## Crystals of space group P-6m2: densities of states near the Fermi level

For 10 crystals of space group P-6m2, densities of states near the Fermi level were calculated with SCAN using VASP and are tabulated below. The crystal structures had been relaxed with PBEsol before these calculations. The mean atomic mass requires no calculation, only the formula.

```
crystal    mean atomic mass (u)  DOS within 0.2 eV of the Fermi level (states/eV per atom)
In2Ni3Cu                  78.21                                                      0.470
Na6SeC                    28.62                                                      0.173
HfVN2                     64.36                                                      0.415
HfTaN2                    96.86                                                      0.313
Mn6PdRu                   67.14                                                      1.093
Cd4CuAs3                  92.24                                                      0.296
InCdAu2Sn                147.98                                                      0.320
InCu4Bi                   96.33                                                      0.302
CuSn4As3                  95.39                                                      0.457
HfNbN2                    74.85                                                      0.327
```

Mn6PdRu has the highest density of states near the Fermi level (1.093 states/eV per atom), Na6SeC the lowest density of states near the Fermi level (0.173 states/eV per atom). The density of states near the Fermi level does not follow the mean atomic mass in any clear way here. In the series HfVN2 0.415 states/eV per atom, HfNbN2 0.327 states/eV per atom, HfTaN2 0.313 states/eV per atom, one element moves down its group and the density of states near the Fermi level falls at each step.